### Computed elastic constant C11 and Fermi velocity, crystals of the Cu3Au type

This table holds the elastic constant C11 and Fermi velocity of 9 crystals of the Cu3Au type, calculated with PBEsol in VASP 6.6.1. The mean atomic mass in the table is not a calculated result. It follows from the formula.

| crystal | mean atomic mass (u) | C11 (GPa) | mean Fermi velocity (×10⁵ m/s) |
|---|---|---|---|
| MgGa3 | 58.4 | 74.7 | 12.217 |
| Mg3Sn | 47.9 | 83.2 | 9.645 |
| Ag3Au | 130.1 | 158.9 | 10.779 |
| GaAu3 | 165.2 | 159.8 | 9.055 |
| YNi3 | 66.2 | 195.0 | 2.101 |
| InPd3 | 108.5 | 205.8 | 3.562 |
| Ni3Cu | 59.9 | 280.4 | 2.673 |
| ScPt3 | 157.5 | 335.1 | 3.917 |
| VRu3 | 88.5 | 442.6 | 4.460 |

I get the highest elastic constant C11 for VRu3, at 442.6 GPa, and the lowest elastic constant C11 for MgGa3, at 74.7 GPa. As a rule in this table, a higher elastic constant C11 goes together with a lower Fermi velocity. VRu3 and YNi3 go against this. VRu3 has the higher elastic constant C11 of the two, 442.6 GPa compared with 195.0 GPa, but its Fermi velocity, 4.460 ×10⁵ m/s, is higher than the 2.101 ×10⁵ m/s of YNi3.